The table lists the calculated surface energy and mean nearest-neighbour distance of 9 films that contain gallium, obtained with PET-OMat-S in UPET 0.3.1.

| crystal | crystal structure | film | surface energy (J/m²) | mean nearest-neighbour distance (Å) |
|---|---|---|---|---|
| GaIn2Sb3(010) | Imm2 | 6.8 Å | 0.384 | 2.7804 |
| GaAs(11-20) | NiAs type | 7.5 Å | 0.232 | 2.6380 |
| SrGaCu2(11-20) | R-3m | 6.4 Å | 0.850 | 2.6129 |
| AlGa2Sb2As(11-20) | P3m1 | 6.5 Å | 0.492 | 2.5799 |
| AlGaSbAs(11-20) | R3m | 8.3 Å | 0.512 | 2.5194 |
| AlGaBAs3(11-20) | P3m1 | 9.6 Å | 0.437 | 2.2647 |
| Sc3GaIn2N6(010) | C2/m | 9.6 Å | 1.726 | 2.1245 |
| GaInAsN(11-20) | R3m | 7.6 Å | 0.546 | 2.1042 |
| GaAlN2(11-20) | R3m | 7.9 Å | 2.006 | 1.8717 |

GaAlN2(11-20) has the highest surface energy in the table, at 2.006 J/m², and GaAs(11-20) the lowest, at 0.232 J/m². The surface energy broadly runs against the mean nearest-neighbour distance: crystals whose mean nearest-neighbour distance is larger mostly have a lower surface energy. SrGaCu2(11-20) departs from this: its mean nearest-neighbour distance is larger than that of AlGaBAs3(11-20) (2.6129 Å against 2.2647 Å), yet its surface energy is higher (0.850 J/m² against 0.437 J/m²).